A table of crystals of space group P2_1/m with mean nearest-neighbour distances

Here are 10 crystals of space group P2_1/m. We calculated their mean nearest-neighbour distances with PET-OMat-S, using UPET. Everything is calculated except the mean atomic mass. That one you read off the formula.

```
crystal,mean nearest-neighbour distance (Å),mean atomic mass (u)
CoPdB2,1.99,46.7
SiGe2P4,2.31,42.5
NiPdSi2,2.35,55.3
NiPdGe2,2.42,77.6
PdPt2Si,2.48,131.2
TaVNi6,2.49,73.0
ZrHfS4,2.57,66.3
NiPdSn2,2.61,100.6
Ti2AlCu,2.64,46.6
Al3Ga,2.84,37.7
```

Sort by the mean nearest-neighbour distance and look at the mean atomic mass. It jumps around. No clear relation. Compare NiPdSn2 and Ti2AlCu. The mean nearest-neighbour distance is almost the same, 2.61 Å and 2.64 Å. The mean atomic mass isn't: 100.6 u against 46.6 u. Which crystal has the largest mean nearest-neighbour distance? That's Al3Ga, at 2.84 Å. The smallest belongs to CoPdB2, at 1.99 Å. In the series NiPdSi2 2.35 Å, NiPdGe2 2.42 Å, NiPdSn2 2.61 Å, only one element changes, going down the group. And the mean nearest-neighbour distance climbs every step of the way.